Crystals that contain aluminium: Young's modulus, formation energy and transverse speed of sound

For 12 crystals that contain aluminium, Young's modulus, formation energy and transverse speed of sound were calculated with PBE, using the unnamed plane-wave code. The table gives the results.

| crystal | structure | Young's modulus (GPa) | formation energy (eV/atom) | transverse speed of sound (km/s) |
|---|---|---|---|---|
| AlGaAsP | I2_12_12_1 | 110.49 | -0.471 | 3.4 |
| K2NaAlP2 | Ibam | 40.58 | -0.573 | 2.8 |
| AlGa3O6 | R3 | 253.69 | -2.085 | 4.2 |
| Al2GaB3P6 | Cm | 177.64 | -0.207 | 5.0 |
| AlGaIn4N6 | Cm | 171.09 | -0.179 | 3.3 |
| AlGaPN | Pmm2 | 163.93 | -0.464 | 4.1 |
| Ti6AlN7 | C2/m | 450.35 | -1.601 | 6.0 |
| Al3Ru4Ge | Im-3m | 274.37 | -0.574 | 3.5 |
| YSc4AlN6 | Cm | 305.05 | -1.638 | 5.3 |
| AlIn2N3 | Cm | 178.08 | -0.326 | 3.4 |
| Y2Al5In | I4/mmm | 132.43 | -0.396 | 3.6 |
| AlRh | R-3m | 177.48 | -0.709 | 3.0 |

450.35 GPa for Ti6AlN7 is the highest Young's modulus listed. The lowest is 40.58 GPa, for K2NaAlP2. Young's modulus and transverse speed of sound tend to rise together. A higher Young's modulus usually comes with a higher transverse speed of sound. AlIn2N3 and AlGaPN go against this. AlIn2N3 has the higher Young's modulus (178.08 GPa against 163.93 GPa), yet its transverse speed of sound is lower: 3.4 km/s against 4.1 km/s. Nearly equal Young's modulus (177.64 GPa for Al2GaB3P6, 178.08 GPa for AlIn2N3) comes here with clearly different transverse speed of sound, 5.0 km/s against 3.4 km/s.

These results say nothing about whether each crystal can be made. A few exist only on paper.